## Crystals of space group C2/m and their net spin moments per atom

We calculated the net spin moments per atom of 15 crystals of space group C2/m with PBE+U in VASP. The results are collected in the table below. Unlike the other columns, the mean atomic mass is fixed by the formula and needs no calculation.

| crystal | net moment per atom (μB) | mean atomic mass (u) |
|---|---|---|
| Li3Fe4SbO8 | 0.00 | 30.9 |
| Mg3NiAs2O9 | 0.00 | 28.4 |
| V4Ag2O11 | 0.00 | 35.0 |
| CsMnTlO2 | 0.00 | 84.8 |
| Sr2FeAs2O8 | 0.00 | 39.1 |
| Rb6Mn2O5 | 0.00 | 54.1 |
| Ti3VIn2O9 | 0.07 | 37.9 |
| Li4TiCr3O8 | 0.12 | 22.5 |
| Li4V3FeO8 | 0.19 | 22.8 |
| K3Zn2CoF9 | 0.20 | 31.9 |
| CrAgS2O8 | 0.25 | 29.3 |
| Sr6FeIr2O12 | 0.38 | 55.1 |
| Cr3AgO6 | 0.70 | 36.0 |
| Ba2Mn6O13 | 0.95 | 38.7 |
| VMn5Co2O12 | 1.30 | 31.8 |

Averaged over the 4 crystals that contain manganese, the net spin moment per atom is 0.56 μB. Averaged over the rest, it is 0.17 μB. The mean atomic mass does not follow the net spin moment per atom in any clear way for these crystals.